**Minimum direct gaps of crystals that contain oxygen**

Using GPAW at the HSE06@PBE level, we obtain the minimum direct gaps for 13 crystals that contain oxygen. The table below summarizes them. The geometries rest on PBEsol, with which we relax each crystal before the calculations reported here. The formula of each crystal fixes its mean atomic mass, so this column is not a computed result. These calculations leave open whether each of the crystals can actually be made, and some are known only on paper.

| crystal | structure | minimum direct gap (eV) | mean atomic mass (u) |
|---|---|---|---|
| SiO2 | P6_522 | 7.57 | 20.03 |
| CaZnC2O6 | R-3 | 7.23 | 22.55 |
| ZnSi2O5 | Cmcm | 6.32 | 25.19 |
| CaSeO4 | P6_222 | 5.92 | 30.51 |
| Zr3HfO8 | Cmmm | 5.45 | 48.35 |
| LaYGa2O6 | Fm-3m | 4.79 | 46.33 |
| SnSiO4 | P-6m2 | 4.70 | 35.13 |
| Al2Ga2SnO8 | C2/m | 4.65 | 33.85 |
| HfSnPb2O6 | I4mm | 3.80 | 80.76 |
| PbSb2O6 | P-31m | 3.53 | 60.75 |
| K2BaSnO4 | C2/m | 3.39 | 49.78 |
| Mg2CdO3 | P6_3mc | 2.52 | 34.84 |
| SiTeO4 | Cmmm | 1.73 | 36.61 |

For the minimum direct gap, SiO2 marks the upper end of the table at 7.57 eV, and SiTeO4 marks the lower end at 1.73 eV. As a rule, though not without exception, the crystals with the larger minimum direct gap show the lower mean atomic mass. One exception concerns Zr3HfO8 and Mg2CdO3: Zr3HfO8 has the larger minimum direct gap, 5.45 eV compared with 2.52 eV, but its mean atomic mass, 48.35 u, is higher than the 34.84 u of Mg2CdO3.